Calculated refractive index, band gap, mean nearest-neighbour distance and static permittivity of crystals that contain fluorine

In the table, 10 crystals that contain fluorine are listed together with their refractive index, band gap, mean nearest-neighbour distance and static permittivity, obtained from r2SCAN calculations performed in the unnamed code.

| crystal | long-wavelength refractive index | band gap (eV) | mean nearest-neighbour distance (Å) | static relative permittivity |
|---|---|---|---|---|
| HgF2 (fluorite) | 1.8 | 1.50 | 2.402 | 11 |
| BaIF (P4/nmm) | 1.9 | 4.53 | 2.998 | 9 |
| TiZnF6 (R-3) | 1.6 | 4.63 | 1.890 | 9 |
| PbF2 (Pnma) | 1.9 | 4.77 | 2.424 | 40 |
| KCaCO3F (P-6m2) | 1.5 | 4.97 | 1.767 | 7 |
| CaClF (P6_3/mmc) | 1.7 | 6.23 | 2.516 | 18 |
| ZrZnF6 (R-3) | 1.5 | 6.64 | 2.016 | 7 |
| Cs2SnF6 (Fm-3m) | 1.4 | 6.78 | 2.259 | 6 |
| ScF3 (R-3c) | 1.5 | 6.99 | 2.015 | 7 |
| BaF2 (Pnma) | 1.6 | 7.75 | 2.634 | 11 |

The refractive indices roughly follow the static permittivities, with the higher refractive indices found mostly among the crystals of higher static permittivity. Compare CaClF and BaIF: the static permittivity is higher for CaClF (18 against 9), whereas the refractive index of CaClF is lower (1.7 against 1.9). This does not follow the tendency.